Maximum shift of a host atom and outward shift of the neighbours for a set of cadmium vacancies in crystals that contain tellurium

Listed are 15 cadmium vacancies in crystals that contain tellurium together with their maximum shift of a host atom and outward shift of the neighbours. The numbers come from calculations with PBE, run in the unnamed code.

```
crystal        crystal structure                                                defect  max. shift of a host atom (Å)  mean outward shift of neighbours (Å)
CdPbTe2                     R-3m                          Cd vacancy, cell of 27 atoms                           0.11                                  0.09
MgCd3HgTe5                  Imm2            Cd vacancy (site 2 of 3), cell of 29 atoms                           0.18                                 -0.17
ZnCdTeSe                     R3m                          Cd vacancy, cell of 27 atoms                           0.19                                 -0.17
Be3CdTe2S2                   R3m                          Cd vacancy, cell of 31 atoms                           0.22                                 -0.16
Cd3Te2Se                    P3m1  Cd vacancy (next to 3 Se and 1 Te), cell of 23 atoms                           0.24                                 -0.09
MgCd4Te4S                     Cm            Cd vacancy (site 1 of 4), cell of 29 atoms                           0.24                                 -0.17
CdTe                    wurtzite                          Cd vacancy, cell of 35 atoms                           0.24                                 -0.20
Mg2Cd2TeSe3                 P3m1           Cd vacancy (next to 4 Se), cell of 31 atoms                           0.25                                 -0.11
Mg2ZnCd4HgTe8               Imm2                          Cd vacancy, cell of 31 atoms                           0.28                                 -0.17
Zn2CdTe3                    P3m1                          Cd vacancy, cell of 23 atoms                           0.28                                 -0.25
Cd2Hg2Te3Se                  R3m           Cd vacancy (next to 4 Te), cell of 31 atoms                           0.30                                 -0.24
Cd2TeSe                    P-4m2                          Cd vacancy, cell of 31 atoms                           0.32                                 -0.20
ZnCdTe2                      R3m                          Cd vacancy, cell of 27 atoms                           0.33                                 -0.28
Zn3Cd3TeSe3S2               P31m                          Cd vacancy, cell of 35 atoms                           0.41                                 -0.20
MgCd2Te2S                  I-4m2                          Cd vacancy, cell of 29 atoms                           0.83                                 -0.33
```

As a rough rule in this set, the larger the outward shift of the neighbours, the smaller the maximum shift of a host atom, with some pairs breaking the pattern. The trend does not hold for the Cd vacancy in Cd3Te2Se compared with the Cd vacancy in MgCd3HgTe5. Although the Cd vacancy in Cd3Te2Se has the larger outward shift of the neighbours, -0.09 Å against -0.17 Å, its maximum shift of a host atom of 0.24 Å is larger than the 0.18 Å of the Cd vacancy in MgCd3HgTe5.